# Calculated maximum zone-centre phonon frequency without LO shift, mean nearest-neighbour distance and minimum optical phonon frequency of crystals of space group P-4m2

I ran PET-OMAD-S calculations in UPET 0.3.1 for 15 crystals of space group P-4m2. The table gives the resulting maximum zone-centre phonon frequency without LO shift, mean nearest-neighbour distance and minimum optical phonon frequency for each of them.

```
crystal       max. phonon at Γ, no LO shift (cm⁻¹)  mean nearest-neighbour distance (Å)  min. optical phonon at Γ (cm⁻¹)
Si3C                                           650                               2.0521                           211.07
Ga2PN                                          511                               2.0965                           132.39
Ga2AsN                                         471                               2.1322                           109.12
Ga2SbN                                         439                               2.1903                            93.80
YTaGa3Ag3                                      202                               2.8373                            57.55
Ca6As2Br3Cl3                                   236                               2.8482                            33.89
PbC3                                           891                               1.8618                           -34.67
ScInCdC2                                       476                               2.3414                           -36.96
ScInSnC2                                       463                               2.3968                           -42.96
Sb2AsP                                         202                               2.6812                           -53.77
Li3MgGa4                                       348                               2.7543                           -91.76
LuNbO4                                         592                               2.0651                          -119.33
LuAlHgC2                                       531                               2.3275                          -137.28
AlGa2AsN4                                      664                               1.9588                          -170.35
NbBiO4                                         577                               2.1266                          -172.87
```

Minimum optical phonon frequency does not follow maximum zone-centre phonon frequency without LO shift here in any way I can make out. The highest minimum optical phonon frequency in the table belongs to Si3C (211.07 cm⁻¹), the lowest to NbBiO4 (-172.87 cm⁻¹). A word on reading the phonon frequencies below: any negative value is really an imaginary frequency shown with a minus sign. Such a frequency means that the structure is not stable in this form.